**The minimum direct gap, ionisation energy and electron affinity of films with (001) faces**

Calculated values of the minimum direct gap, ionisation energy and electron affinity are given below for 15 films with (001) faces. They were obtained with revPBE, using GPAW. The structures used here had previously been relaxed with PBEsol.

| crystal | crystal structure | film | minimum direct gap (eV) | ionisation energy (eV) | electron affinity (eV) |
|---|---|---|---|---|---|
| Sc3Al2N5(001) | – | 11 Å, Al at the surface | 0.30 | 5.226 | 4.9 |
| Sc3In2N5(001) | – | 11 Å, In at the surface | 0.37 | 3.834 | 3.6 |
| Cd2As3I(001) | C2/c | 7.8 Å | 0.47 | 4.617 | 4.2 |
| Sc2Al3N5(001) | – | 10 Å, Sc at the surface | 0.47 | 2.281 | 1.8 |
| SnTe(001) | rock salt | 6.3 Å | 0.62 | 3.725 | 3.1 |
| PbS(001) | rock salt | 14.7 Å | 0.77 | 4.099 | 3.3 |
| Si(001) | C2/m | 14.1 Å, H-capped | 1.00 | 4.733 | 3.9 |
| Ga2O3(001) | C2/m | 11.3 Å | 1.21 | 6.717 | 5.5 |
| Al3In2N5(001) | – | 10 Å, In at the surface | 1.43 | 1.878 | 1.6 |
| Mg2Cd3O5(001) | – | 12 Å, Mg at the surface | 1.48 | 4.821 | 4.2 |
| ZrSO(001) | P2_13 | 11.4 Å | 2.00 | 4.614 | 2.6 |
| Ba2SnO4(001) | I4/mmm | 19.9 Å | 2.52 | 3.586 | 1.1 |
| SiGeN2O(001) | P2_1 | 14.4 Å | 3.09 | 6.180 | 3.3 |
| AlN(001) | – | 10 Å, Al at the surface | 3.31 | 4.633 | 1.3 |
| YNbO4(001) | P2/c | 13.1 Å | 3.58 | 7.060 | 3.7 |

The electron affinity tends to be larger where the ionisation energy is higher. The tendency does not hold for SiGeN2O(001) and Cd2As3I(001). Here SiGeN2O(001) has the higher ionisation energy (6.180 eV, against 4.617 eV for Cd2As3I(001)), but its electron affinity, 3.3 eV, is smaller than the 4.2 eV found for Cd2As3I(001). Averaged over the 6 crystals that contain oxygen, the ionisation energy amounts to 5.496 eV. For the rest of the table the corresponding mean is 3.892 eV. The values of the ionisation energy extend from 1.878 eV, obtained for Al3In2N5(001), up to 7.060 eV, obtained for YNbO4(001). The crystals Cd2As3I(001) and AlN(001) have nearly the same ionisation energy (4.617 eV and 4.633 eV), yet their electron affinities differ clearly (4.2 eV and 1.3 eV).